A table of defect formation energy and maximum gap near the Fermi level for point defects in crystals that contain selenium

Calculated defect formation energy and maximum gap near the Fermi level are given for 20 point defects in crystals that contain selenium, using PBEsol as implemented in GPAW 26.7.0.

| crystal | crystal structure | defect | defect formation energy (eV) | max. gap near the Fermi level (eV) |
|---|---|---|---|---|
| MgAlGaSe4 | I-4 | Ga-on-Al antisite, cell of 35 atoms | 0.6 | 2.164 |
| Ca4Te3Se | Pm-3m | Ca vacancy (next to 6 Te), cell of 31 atoms | 5.4 | 1.569 |
| Zn2SeS | P3m1 | Se-on-S antisite, cell of 36 atoms | 0.3 | 1.502 |
| ZnCdSeS | Pmc2_1 | Se-on-S antisite, cell of 32 atoms | 0.2 | 0.945 |
| Zn2TeSe | Pm | Te vacancy (site 1 of 3), cell of 23 atoms | 3.2 | 0.844 |
| Sb2Te2Se | – | Te-on-Se antisite, sheet, cell of 35 atoms | 0.2 | 0.776 |
| In2CdSe4 | I-4 | In-on-Cd antisite, cell of 35 atoms | 0.7 | 0.763 |
| CsSb2Se4 | P-1 | Sb vacancy (5-fold site), cell of 27 atoms | 2.1 | 0.697 |
| CdHgTeSe | Pmm2 | Se vacancy, cell of 31 atoms | 2.1 | 0.625 |
| CdSe2 | Pa-3 | Se vacancy, cell of 23 atoms | 0.8 | 0.608 |
| MgSe3N | – | Mg vacancy, sheet, cell of 29 atoms | 3.1 | 0.557 |
| SnSeS | – | Sn vacancy, sheet, cell of 35 atoms | 4.7 | 0.527 |
| CdPb2SeS2 | P3m1 | Se-on-Pb antisite (next to 6 S), cell of 24 atoms | 1.8 | 0.494 |
| Te2Se7 | P1 | Se vacancy (site 5 of 7), cell of 35 atoms | 1.1 | 0.417 |
| Cd2TeSe | P-4m2 | Te interstitial, cell of 33 atoms | 1.4 | 0.398 |
| CdHg2Te2Se | P3m1 | Te interstitial, cell of 25 atoms | 1.3 | 0.380 |
| Mn2SeS | R-3m | S interstitial, cell of 29 atoms | 1.2 | 0.287 |
| Zn3TeSeS | P3m1 | S-on-Se antisite, cell of 24 atoms | -0.2 | 0.286 |
| Ge2TeSe | Cm | Se-on-Te antisite (site 1 of 3), cell of 36 atoms | -0.3 | 0.249 |
| CdHgSeS | Pmm2 | Se-on-Hg antisite, cell of 32 atoms | 1.8 | 0.232 |

No clear relation between defect formation energy and maximum gap near the Fermi level is apparent in this table. We find the smallest maximum gap near the Fermi level for the Se-on-Hg antisite in CdHgSeS, 0.232 eV, and the largest for the Ga-on-Al antisite in MgAlGaSe4, 2.164 eV.